Exercise: comparing surface energy and mean nearest-neighbour distance across films with (100) faces that contain tantalum

We start from a table of 14 films with (100) faces that contain tantalum. For each one it gives the surface energy and mean nearest-neighbour distance, as calculated with PET-OMAD-S in UPET.

| crystal | crystal structure | film | surface energy (J/m²) | mean nearest-neighbour distance (Å) |
|---|---|---|---|---|
| Hf2Ta3(100) | C2/m | 20.7 Å | 1.88 | 2.804 |
| Ta2WMo2(100) | C2/m | 13.0 Å | 3.11 | 2.644 |
| TaAs2(100) | C2/m | 8.1 Å | 1.56 | 2.597 |
| ScTaGa2Si2(100) | C2 | 4.5 Å | 1.33 | 2.575 |
| TaReSi4(100) | C2/m | 7.9 Å | 1.86 | 2.538 |
| TaAs(100) | I4_1md | 3.4 Å | 1.97 | 2.530 |
| TaNbAsP(100) | Imm2 | 5.0 Å | 2.59 | 2.478 |
| Zr3Ta2C5(100) | R-3m | 11.2 Å | 4.34 | 2.166 |
| Ta6SiC5(100) | C2/m | 4.9 Å | 3.67 | 2.164 |
| Ta2Nb3WC6(100) | C2/m | 4.7 Å | 3.28 | 2.150 |
| Ta4WC5(100) | I4/m | 14.1 Å | 2.16 | 2.126 |
| TaNbN2(100) | Imm2 | 5.9 Å | 2.91 | 2.088 |
| ScTaB2(100) | Pmn2_1 | 4.7 Å | 2.89 | 2.063 |
| MgTaNbO6(100) | P-42_1m | 9.5 Å | 1.09 | 1.912 |

The mean nearest-neighbour distance ranges from 1.912 Å for MgTaNbO6(100) up to 2.804 Å for Hf2Ta3(100). In this table, the mean nearest-neighbour distance and the surface energy show no clear relation.